For 8 crystals of space group Imma that contain sulfur, I calculated the band gaps with LDA as implemented in GPAW. The results are collected in the following table. The structures used here are those obtained from an earlier relaxation with r2SCAN. The mean atomic mass in the table is not a result of the calculations but follows directly from the chemical formula.

| crystal | band gap (eV) | mean atomic mass (u) |
|---|---|---|
| SnSO | 0.68 | 55.59 |
| MgZnSiS4 | 0.35 | 35.14 |
| SnSeS | 0.34 | 76.58 |
| ZrSnS4 | 0.19 | 56.36 |
| WSnS4 | 0.00 | 71.80 |
| TiSnS4 | 0.00 | 49.14 |
| CoCu2S4 | 0.00 | 44.89 |
| MgZnGeS4 | 0.00 | 41.51 |

Within this set, the band gap and the mean atomic mass vary without any evident connection.